Crystals of three elements: transverse speed of sound and linear thermal expansion coefficient at 300 K

This table collects calculated transverse speed of sound and linear thermal expansion coefficient at 300 K for 9 crystals of three elements, obtained with PET-OMAD-S as implemented in UPET. From the formula alone follows the mean atomic mass, so this column is not a calculated result.

```
crystal,structure,transverse speed of sound (km/s),linear thermal expansion at 300 K (×10⁻⁶/K),mean atomic mass (u)
Zn2TeS,R3m,2.22,10,72.6
Lu3TlC,Pm-3m,2.36,10,148.3
NaZnP,P4/nmm,2.74,26,39.8
Al3Sb2P,Imm2,2.87,4,59.2
BaZn2Si2,I4/mmm,2.88,21,64.9
HfNiSi,Pnma,3.12,9,88.4
Mo6SiGe,Pm-3,3.65,6,84.6
SiGe3O8,Immm,4.94,6,31.2
Si3SnC4,P-43m,5.67,3,31.4
```

Where the transverse speed of sound is higher, the linear thermal expansion coefficient at 300 K is in most cases smaller. Compared with Zn2TeS, NaZnP has the higher transverse speed of sound (2.74 km/s against 2.22 km/s), but its linear thermal expansion coefficient at 300 K, 26 ×10⁻⁶/K, is larger than the 10 ×10⁻⁶/K of Zn2TeS. Averaged over the 5 crystals that contain silicon, the transverse speed of sound is 4.05 km/s, compared with 2.55 km/s for the rest. Of all entries, Si3SnC4 has the highest transverse speed of sound (5.67 km/s) and Zn2TeS the lowest (2.22 km/s).